Films that contain titanium: work function and density of states near the Fermi level

The table lists work function and density of states near the Fermi level for 6 films that contain titanium, calculated at the WC level with GPAW 26.7.0. The underlying crystal structures were obtained by relaxation with PBEsol.

| crystal | crystal structure | film | work function (eV) | DOS within 0.2 eV of the Fermi level (states/eV per atom) |
|---|---|---|---|---|
| Sc3Ti2N5(001) | – | 11 Å, Ti at the surface | 3.1 | 0.3 |
| ZrTiSi2(100) | Pmn2_1 | 7.4 Å | 3.8 | 0.6 |
| TiGe2(100) | Fddd | 11.2 Å | 4.1 | 0.6 |
| TiCoO3(0001) | R-3 | 9.2 Å | 4.7 | 0.7 |
| TiPtSi2(010) | P2_1/m | 7.4 Å | 4.5 | 0.8 |
| TiW(010) | Cmmm | 4.5 Å | 4.7 | 1.7 |

The density of states near the Fermi level is highest for TiW(010), at 1.7 states/eV per atom, and lowest for Sc3Ti2N5(001), at 0.3 states/eV per atom. Where the work function is larger, the density of states near the Fermi level is usually higher too. Compared with TiPtSi2(010), TiCoO3(0001) has a larger work function, 4.7 eV against 4.5 eV, but a lower density of states near the Fermi level, 0.7 states/eV per atom against 0.8 states/eV per atom.